## Volume per atom, band gap and effective electron mass for a set of crystals of space group F-43m

Calculations with PBEsol in VASP were performed for 8 crystals of space group F-43m, and the resulting volume per atom, band gap and effective electron mass are collected in the table below. The mean atomic mass is determined by the formula alone and does not come from the calculations.

| crystal | volume per atom (Å³) | band gap (eV) | mean atomic mass (u) | electron mass (mₑ) |
|---|---|---|---|---|
| CsRbTeI6 | 42.954 | 1.1 | 123.04 | 0.2 |
| CsRbPbCl6 | 30.448 | 1.2 | 70.92 | 0.4 |
| SrZrHfPbO6 | 13.987 | 3.0 | 66.05 | 0.4 |
| CaTaSbO6 | 13.353 | 3.1 | 48.75 | 0.4 |
| MgZnRh4O8 | 11.008 | 0.8 | 44.95 | 0.5 |
| NaLaCo4O8 | 10.707 | 0.9 | 37.54 | 1.2 |
| MgFePbH6 | 9.103 | 0.6 | 32.60 | 0.8 |
| CaMgCr4O8 | 10.956 | 0.8 | 28.60 | 1.0 |

For most entries, a larger volume per atom is accompanied by a larger band gap. An exception is found in CsRbTeI6 and CaTaSbO6: CsRbTeI6 has the larger volume per atom of the two (42.954 Å³ against 13.353 Å³), yet its band gap is smaller than that of CaTaSbO6 (1.1 eV against 3.1 eV). The band gap ranges from 0.6 eV for MgFePbH6 to 3.1 eV for CaTaSbO6.

With PBEsol, calculated band gaps usually fall below the measured values.